# A worked example: minimum optical phonon frequency, volume per atom and maximum zone-centre phonon frequency without LO shift in crystals that contain niobium

We calculated the minimum optical phonon frequency, volume per atom and maximum zone-centre phonon frequency without LO shift of 10 crystals that contain niobium with PBEsol, running the calculations in VASP. The table gathers the results.

```
crystal,min. optical phonon at Γ (cm⁻¹),volume per atom (Å³),"max. phonon at Γ, no LO shift (cm⁻¹)"
NbInO4 (Cmmm),-89,12.33,774.20
HfNbCN (P-6m2),185,13.22,654.61
NbWSi4 (C2/m),171,13.89,397.61
NbIr3 (Cu3Au type),140,14.63,173.82
NbRu3 (Cu3Au type),144,14.27,209.56
Ba2NbInO6 (Fm-3m),-39,14.13,795.16
NbSe (NiAs type),138,17.27,243.16
TaNbSb2 (Pc),71,20.67,254.55
LuNbO4 (P-4m2),-172,11.06,655.51
Ti2NbWO8 (Immm),-99,10.89,681.89
```

- Sort the rows by maximum zone-centre phonon frequency without LO shift and the volume per atom mostly drops as you go, so a higher maximum zone-centre phonon frequency without LO shift usually means a smaller volume per atom.
- Not every pair follows this rule. Ba2NbInO6 has a higher maximum zone-centre phonon frequency without LO shift than LuNbO4 (795.16 cm⁻¹ against 655.51 cm⁻¹), yet its volume per atom is larger: 14.13 Å³ against 11.06 Å³.
- Splitting the table helps here. Crystals that contain oxygen, 4 in all, average 12.10 Å³ in volume per atom, and the rest average 15.66 Å³.
- Scanning the volume per atom column, you will find the largest value for TaNbSb2, at 20.67 Å³, and the smallest for Ti2NbWO8, at 10.89 Å³.

A negative number among the phonon frequencies is the usual way of writing an imaginary frequency. If you see one, you can conclude that the structure, as given, is not stable.